Ionisation energy, band gap and electron affinity across sheets that contain titanium, computed values

The values in the table are computed ones: the ionisation energy, band gap and electron affinity of 8 sheets that contain titanium, from r2SCAN+D3(BJ) runs in GPAW.

```
crystal             form  ionisation energy (eV)  band gap (eV)  electron affinity (eV)
Hf2TiSe6    single layer                   5.689            0.4                     5.3
Zr2HfTiSe8      2 layers                   5.764            0.4                     5.4
Hf4TiSe10       2 layers                   5.749            0.4                     5.4
ZrHf2TiSe8      2 layers                   5.755            0.5                     5.3
Hf2TiSe3S3      2 layers                   5.956            0.5                     5.5
TiS3            3 layers                   5.579            0.5                     5.1
TiCl3           2 layers                   5.653            0.6                     5.1
ZrHfTiS6        2 layers                   6.545            1.0                     5.5
```

There is a tendency in the table: a larger electron affinity mostly comes with a higher ionisation energy. The tendency does not hold for Hf4TiSe10 and ZrHf2TiSe8. The electron affinity of Hf4TiSe10 is larger, 5.4 eV compared with 5.3 eV, but its ionisation energy, 5.749 eV, is lower than that of ZrHf2TiSe8, 5.755 eV. ZrHfTiS6 has the highest ionisation energy in the table, at 6.545 eV, and TiS3 has the lowest ionisation energy, at 5.579 eV.